### Density of states near the Fermi level and maximum atomic spin moment calculated for point defects in crystals that contain oxygen

Listed below are the density of states near the Fermi level and maximum atomic spin moment of 19 point defects in crystals that contain oxygen. The values were calculated with the unnamed code at the r2SCAN level. Structural relaxation was performed separately, using PBEsol, before the properties were computed.

```
crystal,crystal structure,defect,DOS within 0.4 eV of the Fermi level (states/eV per atom),max. spin moment of an atom (μB)
Sr3Fe2CuO6,P4/mmm,"Sr vacancy (site 2 of 2), cell of 47 atoms",0.19,3.1
VCrO3,R3c,"Cr vacancy, cell of 39 atoms",0.30,2.3
KLaTaFeO6,P4mm,8.33% N,0.11,3.4
CoO,R-3m,"Ga-doped, cell of 28 atoms",0.55,2.5
CdNi2O4,I4_1/a,"Li-doped, cell of 28 atoms",0.22,0.8
Ti5VO10,Amm2,10% N,0.34,1.7
GdO,zinc blende,"La-doped, cell of 32 atoms",0.28,7.0
NbVO4,I4_1md,"O vacancy (next to 1 Nb and 2 V), cell of 35 atoms",0.26,1.5
V2CoO4,spinel,"O vacancy, cell of 27 atoms",0.40,2.4
Ba2RuSnO6,P4/mmm,"Cr-doped, cell of 40 atoms",0.27,2.1
Sr2CrO4,I4/mmm,"Al-doped, cell of 35 atoms",0.32,1.5
Na2IrO3,C2/m,"O vacancy (site 2 of 2), cell of 35 atoms",0.33,0.5
CaIrO3,Cmcm,"Ta-doped, cell of 30 atoms",0.26,0.4
V3CrO8,Cmmm,"Ta-doped, cell of 24 atoms",0.28,2.2
VPbO3,P4mm,"O vacancy (2-fold site), cell of 29 atoms",0.21,0.8
SrRuO3,Imma,"K-doped, cell of 30 atoms",0.23,1.2
Ni3O4,Fd-3m,"Cl-doped, cell of 28 atoms",0.43,1.7
Sr2ZrRuO6,I4/m,"Sr vacancy, cell of 29 atoms",0.12,1.4
Ti2MnFeO6,R3,"Co-doped, cell of 40 atoms",0.23,3.7
```

The upper end of the maximum atomic spin moment range is occupied by La-doped GdO (7.0 μB) and the lower end by Ta-doped CaIrO3 (0.4 μB). Within this table, the maximum atomic spin moment shows no systematic dependence on the density of states near the Fermi level. The mean maximum atomic spin moment is 3.4 μB for the 3 members that contain iron and 1.9 μB for the remainder of the set.